Calculated density of states near the Fermi level and work function for films with (010) faces

The table below lists 9 films with (010) faces with their density of states near the Fermi level and work function. All of these values come from vdW-DF-C09 calculations run in SIESTA 5.4.2. The crystal structures were relaxed beforehand with PBEsol, and these calculations start from those structures.

| crystal | crystal structure | film | DOS within 0.2 eV of the Fermi level (states/eV per atom) | work function (eV) |
|---|---|---|---|---|
| TaW3(010) | Cmmm | 6.8 Å | 0.846 | 4.70 |
| Zr2ZnAl2Ni(010) | C2/m | 5.7 Å | 0.830 | 3.87 |
| Ti2SiGe(010) | Cmmm | 6.5 Å | 0.662 | 3.47 |
| TiSi2(010) | Fddd | 10.2 Å | 0.559 | 4.55 |
| RuWO4(010) | Cmmm | 10.3 Å | 0.445 | 5.30 |
| PdPtSiGe(010) | Pmc2_1 | 12.2 Å | 0.383 | 4.32 |
| Al3Ag(010) | R-3m | 8.7 Å | 0.356 | 3.89 |
| Cu2GeTe3(010) | – | 13 Å, Te at the surface | 0.164 | 4.58 |
| Si5C3(010) | Cm | 4.8 Å | 0.113 | 4.66 |

The work function is largest for RuWO4(010) (5.30 eV) and smallest for Ti2SiGe(010) (3.47 eV). Sorting by work function tells you little about the density of states near the Fermi level. The two don't follow each other in any obvious way in this set. For Zr2ZnAl2Ni(010) and Al3Ag(010) the work function is almost equal, 3.87 eV versus 3.89 eV. The density of states near the Fermi level is not: 0.830 states/eV per atom versus 0.356 states/eV per atom.